Values of shear modulus, formation energy and Debye temperature are given for 10 crystals that contain nitrogen. All were calculated with PET-MAD-S 1.6 in UPET.

```
crystal     structure  shear modulus (GPa)  formation energy (eV/atom)  elastic Debye temperature (K)
Ge3Sn3N8         Imm2                  121                      0.0697                            605
Ga5AsP2N2          Cm                   63                     -0.3675                            455
Hf3Mo3CN5        P2/m                   84                     -1.0014                            409
Nb5CN4           R-3m                   89                     -1.0633                            502
Si3N4           I-43d                  155                     -1.2117                           1038
Y2ScAlGaN5         Cm                   61                     -1.4311                            492
ScAl3N4         Pm-3m                  203                     -1.5230                           1100
Y6AlInN8         C2/m                   93                     -1.6030                            546
YSc3Al2N6          Pm                   96                     -1.7721                            686
Zr2HfN3        P2_1/m                  131                     -1.9640                            541
```

Of all entries, ScAl3N4 has the highest Debye temperature, 1100 K, and Hf3Mo3CN5 the lowest Debye temperature, 409 K. The table shows a tendency for the shear modulus to be higher in crystals whose Debye temperature is higher. The tendency does not hold in every case. Compare Y2ScAlGaN5 and Hf3Mo3CN5: the former has the higher Debye temperature (492 K against 409 K), but its shear modulus is lower (61 GPa against 84 GPa).